## Calculated density, phonon-limited resistivity at 300 K and mean nearest-neighbour distance of crystals of three elements

This table gives the density, phonon-limited resistivity at 300 K and mean nearest-neighbour distance of 8 crystals of three elements. The values come from r2SCAN calculations run in the unnamed code.

```
crystal	density (g/cm³)	resistivity from phonons at 300 K (μΩ cm)	mean nearest-neighbour distance (Å)
AlWC2 (P-6m2)	8.46	9	2.0248
TaNiGe (P6_3mc)	12.04	36	2.4674
CaNi2Ge2 (I4/mmm)	6.15	18	2.5035
Al3Ni2Ag (P4/mmm)	6.43	7	2.5268
Ti2TaGe6 (C222)	8.31	19	2.6576
TiTaRu2 (Heusler)	11.87	34	2.6952
Pt3Ru3W2 (P-6m2)	17.91	26	2.7133
LaAlGa (P-6m2)	5.28	43	2.8021
```

The largest value of the density is 17.91 g/cm³, for Pt3Ru3W2. The smallest is 5.28 g/cm³, for LaAlGa. These data show no clear dependence of the phonon-limited resistivity at 300 K on the density.